**Crystals of space group P4/mmm that contain nitrogen, calculated mean nearest-neighbour distance and shear modulus**

Listed here are 6 crystals of space group P4/mmm that contain nitrogen and their mean nearest-neighbour distance and shear modulus, each value calculated by the unnamed code with PBE.

| crystal | mean nearest-neighbour distance (Å) | shear modulus (GPa) |
|---|---|---|
| K2CaIN | 2.8360 | 13.99 |
| Mg6Zn2BN | 2.3602 | 30.86 |
| Zr2CN | 2.3239 | 173.88 |
| Hf2CN | 2.2997 | 192.21 |
| ScInN2 | 2.2994 | 111.35 |
| Ti2CN | 2.1433 | 199.57 |

Shear modulus is highest for Ti2CN (199.57 GPa) and lowest for K2CaIN (13.99 GPa). Crystals with a larger mean nearest-neighbour distance mostly have a lower shear modulus, with some exceptions. One exception: the mean nearest-neighbour distance of Zr2CN is larger than that of ScInN2, 2.3239 Å against 2.2994 Å, yet its shear modulus, 173.88 GPa, is higher than 111.35 GPa.